Below are the mean nearest-neighbour distance and density of 9 crystals that contain tin. All values were calculated with PBEsol using GPAW.

| crystal | structure | mean nearest-neighbour distance (Å) | density (g/cm³) |
|---|---|---|---|
| SrLiSn | P6_3/mmc | 3.088 | 4.3 |
| LaPt2Sn | P4/mmm | 3.007 | 12.9 |
| In2Ag9Sn | P-3m1 | 2.919 | 10.2 |
| InAu2Sn2Sb | P-4m2 | 2.877 | 9.7 |
| CdGeSn4Se3S3 | P2/m | 2.823 | 5.8 |
| AlCu12Sn3 | P-6m2 | 2.581 | 8.8 |
| Ge5Sn | Imm2 | 2.488 | 5.4 |
| HfSnO4 | P2_1/c | 2.065 | 8.1 |
| ZrGeSn2O8 | I-4 | 1.935 | 6.7 |

Of all entries, LaPt2Sn has the highest density, at 12.9 g/cm³, and SrLiSn the lowest, at 4.3 g/cm³. Across the table, knowing the density of a crystal says little about its mean nearest-neighbour distance. Averaged over the 3 crystals that contain germanium, the density is 6.0 g/cm³. For the rest it is 9.0 g/cm³.